This table gives calculated values of heat capacity at 300 K, transverse speed of sound and minimum optical phonon frequency for 9 crystals of four elements. The calculations were done with PET-OMAD-S in UPET 0.3.1.

| crystal | isobaric heat capacity at 300 K (J/(K·mol of atoms)) | transverse speed of sound (km/s) | min. optical phonon at Γ (cm⁻¹) |
|---|---|---|---|
| GaIn2SbAs2 (I-4m2) | 23.92 | 2.02 | 39.92 |
| ZnAg2SnS4 (I-42m) | 23.11 | 2.00 | 50.54 |
| BeCd2Te2S (I-4m2) | 23.05 | 1.95 | 46.89 |
| TiAlIrRu (F-43m) | 22.64 | 3.35 | 209.68 |
| HfPdRuSi2 (I-4m2) | 22.24 | 3.08 | 93.63 |
| CdSiAsP (I2_12_12_1) | 22.20 | 2.70 | 49.29 |
| LuBi2ClO4 (P4/mmm) | 21.86 | 2.29 | 74.96 |
| Ba2ZnTeO6 (Fm-3m) | 21.54 | 3.03 | 77.69 |
| Si2SnPbO8 (Cmmm) | 17.75 | 3.93 | 84.84 |

The transverse speed of sound and the heat capacity at 300 K tend to move in opposite directions in this table, although not without exception. Compared with LuBi2ClO4, TiAlIrRu has the higher transverse speed of sound (3.35 km/s against 2.29 km/s), yet its heat capacity at 300 K of 22.64 J/(K·mol of atoms) is higher than the 21.86 J/(K·mol of atoms) of LuBi2ClO4. The 3 crystals that contain oxygen have a mean heat capacity at 300 K of 20.38 J/(K·mol of atoms), while the rest have a mean of 22.86 J/(K·mol of atoms). The heat capacity at 300 K ranges from 17.75 J/(K·mol of atoms) for Si2SnPbO8 up to 23.92 J/(K·mol of atoms) for GaIn2SbAs2.